Calculations with ABINIT 10.8.3 at the WC level have now been completed for 17 crystals of three elements, and the table gives their densities of states near the Fermi level. These results rest on structures relaxed earlier with r2SCAN. The column of mean atomic masses follows from each formula and needs no calculation.

| crystal | structure | mean atomic mass (u) | DOS within 0.2 eV of the Fermi level (states/eV per atom) |
|---|---|---|---|
| Zn2PH | P-6m2 | 41 | 0.077 |
| Si7GeSn2 | R3m | 51 | 0.086 |
| TaNbGa6 | P4/mmm | 87 | 0.159 |
| Ta4WN5 | P-6m2 | 98 | 0.250 |
| TaSnS2 | P6_3/mmc | 91 | 0.292 |
| MgIr2Ge | Heusler | 120 | 0.317 |
| TaPbS2 | P6_3/mmc | 113 | 0.328 |
| TiMoS3 | P2_1/m | 48 | 0.379 |
| YInAu2 | Heusler | 149 | 0.426 |
| BaPbO3 | cubic perovskite | 79 | 0.446 |
| YTlAu2 | Heusler | 172 | 0.451 |
| SrRuO3 | I4/mcm | 47 | 0.486 |
| YCdAu2 | Heusler | 149 | 0.531 |
| Ca3MgO | Pm-3m | 32 | 0.600 |
| CoCuSn2 | P-3m1 | 90 | 0.648 |
| Sr3MgO | Pm-3m | 61 | 0.758 |
| Ba3MgO | Pm-3m | 90 | 1.012 |

The highest density of states near the Fermi level in the table belongs to Ba3MgO, at 1.012 states/eV per atom, and the lowest to Zn2PH, at 0.077 states/eV per atom. As far as this table goes, knowing the density of states near the Fermi level says little about the mean atomic mass. Going down the group in Ca3MgO 0.600 states/eV per atom, Sr3MgO 0.758 states/eV per atom, Ba3MgO 1.012 states/eV per atom, the density of states near the Fermi level increases every time.